# The mean nearest-neighbour distance and density of crystals that contain sulfur

The table below lists the calculated mean nearest-neighbour distance and density of 11 crystals that contain sulfur, obtained with vdW-DF-cx in SIESTA 5.4.2.

| crystal | structure | mean nearest-neighbour distance (Å) | density (g/cm³) |
|---|---|---|---|
| WSeS | P-3m1 | 2.4684 | 8.44 |
| Ge2BiSbS5 | R3m | 2.6735 | 5.02 |
| KLiS | P4/nmm | 2.7621 | 2.00 |
| Pt4Se3SO4 | P3m1 | 2.2676 | 10.49 |
| TiS2 | CdI2 type | 2.4216 | 3.35 |
| ZrS2 | CdI2 type | 2.5581 | 3.95 |
| ZnS | zinc blende | 2.3272 | 4.17 |
| HfSeS | P2/m | 2.5809 | 6.98 |
| Hf3Se2S4 | P-3m1 | 2.5848 | 6.70 |
| HgS | P6_3mc | 2.5380 | 7.63 |
| Cu3AsS3 | R3c | 2.2672 | 4.96 |

Of all entries, KLiS shows the largest mean nearest-neighbour distance, 2.7621 Å, and Cu3AsS3 the smallest, 2.2672 Å. The mean nearest-neighbour distance does not follow the density in any clear way across this set.